## Crystals of the CdI2 type, calculated formation energy, bulk modulus and lattice parameter c

The table below lists the formation energy, bulk modulus and lattice parameter c of 7 crystals of the CdI2 type, calculated with SevenNet-0 in SevenNet.

| crystal | formation energy (eV/atom) | bulk modulus (GPa) | c (Å) |
|---|---|---|---|
| Ag2F | −0.6967 | 89 | 5.7953 |
| Co2Ni | 0.0010 | 174 | 6.1043 |
| CoAg2 | 0.3183 | 104 | 6.9751 |
| Al2Co | −0.2799 | 173 | 5.9042 |
| Co2Rh | 0.0574 | 215 | 6.1170 |
| Li2F | −1.8183 | 40 | 5.2278 |
| NbMo2 | −0.1820 | 236 | 2.8373 |

The lattice parameter c ranges from 2.8373 Å for NbMo2 to 6.9751 Å for CoAg2. In most cases, the crystal with the higher formation energy also has the larger lattice parameter c. An example that does not fit is NbMo2, whose formation energy (−0.1820 eV/atom) is higher than that of Ag2F (−0.6967 eV/atom), although its lattice parameter c (2.8373 Å) is smaller than that of Ag2F (5.7953 Å). For the 4 entries that contain cobalt, the lattice parameter c averages 6.2752 Å. The remaining entries average 4.6201 Å.